Computed mean nearest-neighbour distance, density and formation energy of crystals that contain cobalt

For 14 crystals that contain cobalt, PET-OMat-S calculations in UPET 0.3.1 yield the mean nearest-neighbour distance, density and formation energy shown in the table.

```json
[
  {"crystal": "HfCoRuSi2", "structure": "Cmme", "mean nearest-neighbour distance (Å)": 2.4021, "density (g/cm³)": 9.040, "formation energy (eV/atom)": -0.715},
  {"crystal": "Al3CoNiPt", "structure": "Amm2", "mean nearest-neighbour distance (Å)": 2.5107, "density (g/cm³)": 8.434, "formation energy (eV/atom)": -0.709},
  {"crystal": "Al3CoAu", "structure": "P3m1", "mean nearest-neighbour distance (Å)": 2.4853, "density (g/cm³)": 7.218, "formation energy (eV/atom)": -0.456},
  {"crystal": "Hf4Co3Ni", "structure": "Im-3m", "mean nearest-neighbour distance (Å)": 2.7344, "density (g/cm³)": 12.521, "formation energy (eV/atom)": -0.398},
  {"crystal": "CoNiSiGe", "structure": "Pmm2", "mean nearest-neighbour distance (Å)": 2.3642, "density (g/cm³)": 7.392, "formation energy (eV/atom)": -0.280},
  {"crystal": "Al4CoCu", "structure": "P4/mmm", "mean nearest-neighbour distance (Å)": 2.4531, "density (g/cm³)": 4.072, "formation energy (eV/atom)": -0.221},
  {"crystal": "AlGaFe4Co6", "structure": "I4/mmm", "mean nearest-neighbour distance (Å)": 2.4561, "density (g/cm³)": 8.010, "formation energy (eV/atom)": -0.186},
  {"crystal": "FeCoPdPt", "structure": "Pmmm", "mean nearest-neighbour distance (Å)": 2.6745, "density (g/cm³)": 12.683, "formation energy (eV/atom)": -0.113},
  {"crystal": "Nb2CoCuSn2", "structure": "P3m1", "mean nearest-neighbour distance (Å)": 2.6287, "density (g/cm³)": 8.760, "formation energy (eV/atom)": -0.052},
  {"crystal": "Fe3CoCuPd", "structure": "Amm2", "mean nearest-neighbour distance (Å)": 2.5194, "density (g/cm³)": 8.913, "formation energy (eV/atom)": 0.041},
  {"crystal": "CoNi4Pd5", "structure": "P-6m2", "mean nearest-neighbour distance (Å)": 2.6258, "density (g/cm³)": 10.295, "formation energy (eV/atom)": 0.084},
  {"crystal": "In2CoNi2", "structure": "P3m1", "mean nearest-neighbour distance (Å)": 2.5010, "density (g/cm³)": 8.408, "formation energy (eV/atom)": 0.088},
  {"crystal": "Co3Au3Sn2", "structure": "P-6m2", "mean nearest-neighbour distance (Å)": 2.7423, "density (g/cm³)": 12.717, "formation energy (eV/atom)": 0.182},
  {"crystal": "CoRu2", "structure": "CdI2 type", "mean nearest-neighbour distance (Å)": 2.5905, "density (g/cm³)": 11.173, "formation energy (eV/atom)": 0.187}
]
```

The density and the mean nearest-neighbour distance mostly increase together across the table. One exception is HfCoRuSi2 compared with In2CoNi2. Its density is higher (9.040 g/cm³ against 8.408 g/cm³), while its mean nearest-neighbour distance is smaller (2.4021 Å against 2.5010 Å). At 2.7423 Å, the mean nearest-neighbour distance of Co3Au3Sn2 is the largest in the set. CoNiSiGe has the smallest, 2.3642 Å.